# A table of calculated maximum atomic spin moment and gap between filled and empty levels for point defects in crystals that contain silicon

The table lists the maximum atomic spin moment and gap between filled and empty levels of 11 point defects in crystals that contain silicon, calculated with PBE0 in VASP 6.6.1. Prior to these calculations, the structures were relaxed with PBE.

| crystal | crystal structure | defect | max. spin moment of an atom (μB) | gap between filled and empty levels (eV) |
|---|---|---|---|---|
| MgSiO3 | C2/m | Cu-doped, cell of 30 atoms | 0.772 | 5.11 |
| Hf2SiGeO8 | I-4 | Ta-doped, cell of 24 atoms | 0.770 | 2.88 |
| ZrSiO4 | I-4m2 | Ta-doped, −3.6% biaxial strain in the (001) plane, cell of 30 atoms | 0.668 | 1.60 |
| SiSnC2 | P6_3mc | 25% Bi | 0.402 | 1.59 |
| SiC2N4 | Pn-3m | Al-doped, cell of 28 atoms | 0.211 | 0.00 |
| Si3SnC4 | P3m1 | Sc-doped, +1.5% biaxial strain in the (0001) plane, cell of 32 atoms | 0.135 | 0.00 |
| Si | I-43m | Ga-doped, cell of 46 atoms | 0.110 | 0.93 |
| Si3Ge3N8 | C2 | Al-doped, cell of 28 atoms | 0.087 | 0.00 |
| SiC | zinc blende | Ga-doped, cell of 32 atoms | 0.073 | 0.00 |
| Si3Sn | P3m1 | P-doped, cell of 36 atoms | 0.062 | 0.64 |
| Si5Ge7 | Cm | Si vacancy (site 4 of 5), cell of 35 atoms | 0.000 | 0.00 |

Across the table, the gap between filled and empty levels and the maximum atomic spin moment mostly increased together. One deviation concerned P-doped Si3Sn and Al-doped SiC2N4. Although P-doped Si3Sn had the larger gap between filled and empty levels, with 0.64 eV against 0.00 eV, its maximum atomic spin moment (0.062 μB) was smaller than that of Al-doped SiC2N4 (0.211 μB).